The table below gives the volume per atom and Debye temperature of 11 crystals of space group P-62m. All values were obtained from PBEsol calculations carried out in the unnamed plane-wave code.

\begin{tabular}{lrr}
\hline
crystal & volume per atom (Å³) & elastic Debye temperature (K) \\
\hline
Mg6SeS5 & 17.952 & 484.45 \\
Mo6As5P & 15.521 & 488.35 \\
HfIrSi & 15.445 & 384.15 \\
TiNbSi & 15.525 & 525.89 \\
Fe6Si2B & 10.380 & 570.33 \\
Zr3Al3PdIr2 & 17.084 & 319.48 \\
Sc3Al3Ga2Ir & 17.275 & 457.52 \\
YAgSi & 19.290 & 380.37 \\
Zr6TeSe5 & 19.934 & 389.58 \\
HfNb2Mo3N6 & 10.411 & 684.17 \\
YMgAg & 22.607 & 210.32 \\
\hline
\end{tabular}

HfNb2Mo3N6 shows the highest Debye temperature (684.17 K) and YMgAg the lowest (210.32 K). Broadly speaking, the volume per atom and the Debye temperature move in opposite directions: where the former is larger, the latter is usually lower.

Mg6SeS5 and HfIrSi depart from this pattern: with 17.952 Å³ against 15.445 Å³, Mg6SeS5 has the larger volume per atom, yet its Debye temperature of 484.45 K is higher than the 384.15 K found for HfIrSi. Zr6TeSe5 also departs from the trend when compared with Zr3Al3PdIr2, as it combines a larger volume per atom (19.934 Å³ versus 17.084 Å³) with a higher Debye temperature (389.58 K versus 319.48 K). Calculations of this kind do not show whether all of these crystals can be made, and some of them exist only on paper.